**Calculated values of density of states near the Fermi level and Fermi velocity for crystals that contain silicon**

We calculated the density of states near the Fermi level and Fermi velocity of 10 crystals that contain silicon with LDA, running GPAW 26.7.0, and the values are set out in the table below. The atomic positions and cells had been relaxed with r2SCAN before the present calculations were made. The mean atomic mass listed in the table followed from the formula alone, not from the calculations.

| crystal | DOS within 0.2 eV of the Fermi level (states/eV per atom) | mean atomic mass (u) | mean Fermi velocity (×10⁵ m/s) |
|---|---|---|---|
| PdPtSi (I-4m2) | 0.457 | 109.86 | 6.5 |
| NiIrSiGe (Pmm2) | 0.296 | 87.91 | 5.5 |
| Pt2Si (I4/mmm) | 0.252 | 139.41 | 10.5 |
| TiMoSiC (R3m) | 0.774 | 45.98 | 3.4 |
| Si3C (R3m) | 0.179 | 24.07 | 6.7 |
| NiPdSi2 (Pmm2) | 0.289 | 55.32 | 6.1 |
| LiNi2Si (Heusler) | 0.563 | 38.10 | 5.3 |
| TaWSiC (R3m) | 0.732 | 101.22 | 4.1 |
| HfSi2 (P6/mmm) | 0.523 | 78.22 | 7.6 |
| TiNbSiC (R3m) | 0.620 | 45.22 | 4.0 |

The Fermi velocity and the density of states near the Fermi level largely ran against each other: a higher Fermi velocity usually came with a lower density of states near the Fermi level. An exception was found in HfSi2 and NiPdSi2. Although the Fermi velocity was higher for HfSi2 (7.6 ×10⁵ m/s) than for NiPdSi2 (6.1 ×10⁵ m/s), the density of states near the Fermi level of HfSi2 was higher: 0.523 states/eV per atom against 0.289 states/eV per atom. The Fermi velocity ranged from 3.4 ×10⁵ m/s for TiMoSiC to 10.5 ×10⁵ m/s for Pt2Si.